The 9 crystals of space group P2_13 in the table below were treated with MACE-MPA-0 in MACE, and their calculated elastic constant C44, lattice parameter a and Poisson's ratio are listed.

| crystal | C44 (GPa) | a (Å) | Poisson's ratio |
|---|---|---|---|
| SnSO | 5 | 5.765 | 0.4431 |
| PdSnSe | 24 | 6.402 | 0.3379 |
| PdSi | 28 | 4.838 | 0.4057 |
| NiSnSe | 37 | 6.099 | 0.3141 |
| HfSO | 59 | 5.682 | 0.3070 |
| ZrTeO | 61 | 5.981 | 0.3810 |
| IrSi | 123 | 4.726 | 0.3202 |
| RuSi | 149 | 4.722 | 0.2526 |
| OsSi | 165 | 4.757 | 0.1998 |

At 0.4431, the Poisson's ratio of SnSO is the highest in the set. The lowest value, 0.1998, belongs to OsSi. Broadly speaking, the elastic constant C44 and the Poisson's ratio move in opposite directions: where the former is higher, the latter is usually lower.

ZrTeO and NiSnSe depart from this pattern: with 61 GPa against 37 GPa, ZrTeO has the higher elastic constant C44, yet its Poisson's ratio of 0.3810 is higher than the 0.3141 found for NiSnSe. Separating the table into the 3 crystals that contain oxygen and the others gives mean Poisson's ratios of 0.3770 and 0.3050 respectively.